### Films that contain oxygen and their electron affinity and maximum atomic spin moment

The table lists the electron affinity and maximum atomic spin moment of 11 films that contain oxygen, calculated with PBE in VASP.

```
crystal         crystal structure    film  electron affinity (eV)  max. spin moment of an atom (μB)
Cu2P2O7(110)                 C2/m  10.4 Å                    6.61                               0.6
La2NiSnO6(010)             P2_1/c   8.7 Å                    4.15                               1.6
MgCoO2(100)                Pmn2_1   8.2 Å                    3.77                               2.5
MnMoO4(001)                  P2/c   9.9 Å                    4.79                               4.3
NiAs2O6(11-20)              P-31m   4.9 Å                    6.33                               1.6
MnZnTeO(11-20)               P3m1   5.9 Å                    4.11                               4.4
TiNiO3(10-11)                 R-3   8.4 Å                    5.42                               1.5
TiVO4(100)                 Pmn2_1   4.4 Å                    5.34                               0.9
GdH3O3(0001)               P6_3/m   5.4 Å                    2.38                               6.8
NbCrO4(110)                I4_1md   7.0 Å                    5.34                               2.7
Gd2O3(0001)                 P-3m1   6.0 Å                    2.98                               6.8
```

The mean maximum atomic spin moment is 1.6 μB for the 3 crystals that contain nickel and 3.6 μB for all other crystals in the table. Maximum atomic spin moment and electron affinity are negatively correlated in this set: crystals whose maximum atomic spin moment is larger mostly have a smaller electron affinity. NiAs2O6(11-20) and TiVO4(100) run counter to this tendency. With 1.6 μB, NiAs2O6(11-20) has a larger maximum atomic spin moment than TiVO4(100) with 0.9 μB, but a larger electron affinity: 6.33 eV compared with 5.34 eV.